Calculated band gaps are given for 10 crystals that contain tellurium. The calculations were done with PBEsol+D3(BJ) in GPAW. For the structures, an earlier relaxation with PBEsol was used. The mean atomic mass is not a result of the calculations. It follows from the formula.

| crystal | band gap (eV) | mean atomic mass (u) |
|---|---|---|
| HgTe (zinc blende) | 0.000 | 164.09 |
| HgPbTeSe (R3m) | 0.201 | 153.59 |
| CdHg3Te3Se (P4/mmm) | 0.000 | 146.99 |
| Hg5TeSe2S2 (Imm2) | 0.000 | 135.26 |
| Cd2Hg4Te3S3 (P3m1) | 0.000 | 125.51 |
| BiSbTe2S (R3m) | 0.000 | 123.60 |
| Mg2HgTe2Se (P3m1) | 0.322 | 97.23 |
| Mg5CdTe5Se (Cm) | 1.883 | 79.24 |
| Mg2ZnAl3Sb3Te3 (Cm) | 1.393 | 78.58 |
| GeTe2O6 (P2_1/c) | 3.470 | 47.09 |

A mean band gap of 0.087 eV is obtained for the 6 crystals that contain mercury. The remaining crystals give 1.687 eV. The mean atomic mass and the band gap tend to move in opposite directions. A higher mean atomic mass is mostly found with a smaller band gap. Against this tendency, the band gap of HgPbTeSe (0.201 eV) is larger than that of Cd2Hg4Te3S3 (0.000 eV), although HgPbTeSe has a higher mean atomic mass (153.59 u against 125.51 u).